Using GPAW 26.7.0 at the PBEsol level, we have calculated the work function and density of states near the Fermi level of 11 films with (010) faces. The results are collected in the table below. The crystal structures had previously been relaxed with r2SCAN.

| crystal | crystal structure | film | work function (eV) | DOS within 0.2 eV of the Fermi level (states/eV per atom) |
|---|---|---|---|---|
| AlWO4(010) | P2_1/c | 4.5 Å | 4.66 | 0.2 |
| HfTaNbC3(010) | Imm2 | 9.0 Å | 3.64 | 0.2 |
| PdPtSiGe(010) | Pmc2_1 | 18.3 Å | 4.35 | 0.3 |
| HfTa2C3(010) | Immm | 4.5 Å | 3.35 | 0.4 |
| PdPtSi2(010) | Pmc2_1 | 6.0 Å | 5.03 | 0.5 |
| TaNbAsP(010) | Imm2 | 6.8 Å | 4.79 | 0.6 |
| CaGaPt(010) | Pnma | 8.8 Å | 3.59 | 0.6 |
| ScWO4(010) | Cmmm | 6.9 Å | 4.70 | 0.6 |
| Ta3NbC4(010) | C2/m | 4.7 Å | 4.32 | 0.6 |
| HfTiSiGe(010) | P2_1/m | 7.4 Å | 3.87 | 0.6 |
| Ti3MoN2(010) | Imm2 | 4.1 Å | 3.33 | 1.0 |

No clear relationship between the work function and the density of states near the Fermi level emerges from this table. Averaged over the 3 crystals that contain hafnium, the work function is 3.62 eV. For the other crystals the mean is 4.35 eV.